For 13 crystals of space group I4/mcm that contain oxygen we calculated the band gaps with HSE06@PBE in GPAW 26.7.0, and the results are in the table below. The structures used here come from an earlier relaxation with PBEsol. The mean atomic mass in the table comes straight from the formula, not from the calculations.

```json
[
  {"crystal": "SrHfO3", "mean atomic mass (u)": 62.82, "band gap (eV)": 5.93},
  {"crystal": "LuAlO3", "mean atomic mass (u)": 49.99, "band gap (eV)": 5.88},
  {"crystal": "SrZrO3", "mean atomic mass (u)": 45.37, "band gap (eV)": 5.62},
  {"crystal": "BaZrO3", "mean atomic mass (u)": 55.31, "band gap (eV)": 5.10},
  {"crystal": "Ba3SiO5", "mean atomic mass (u)": 57.79, "band gap (eV)": 5.04},
  {"crystal": "Ba3GeO5", "mean atomic mass (u)": 62.73, "band gap (eV)": 4.59},
  {"crystal": "LuYO3", "mean atomic mass (u)": 62.37, "band gap (eV)": 4.55},
  {"crystal": "MgHfO3", "mean atomic mass (u)": 50.16, "band gap (eV)": 3.70},
  {"crystal": "SrSnO3", "mean atomic mass (u)": 50.87, "band gap (eV)": 3.45},
  {"crystal": "PbZrO3", "mean atomic mass (u)": 69.28, "band gap (eV)": 3.09},
  {"crystal": "AlInO3", "mean atomic mass (u)": 37.96, "band gap (eV)": 2.11},
  {"crystal": "GaInO3", "mean atomic mass (u)": 46.51, "band gap (eV)": 1.81},
  {"crystal": "Ba4NaBi3O", "mean atomic mass (u)": 135.03, "band gap (eV)": 0.87}
]
```

SrHfO3 comes out with the largest band gap, at 5.93 eV, while Ba4NaBi3O has the smallest band gap, at 0.87 eV. In this table the band gap and the mean atomic mass do not seem to be related in any clear way.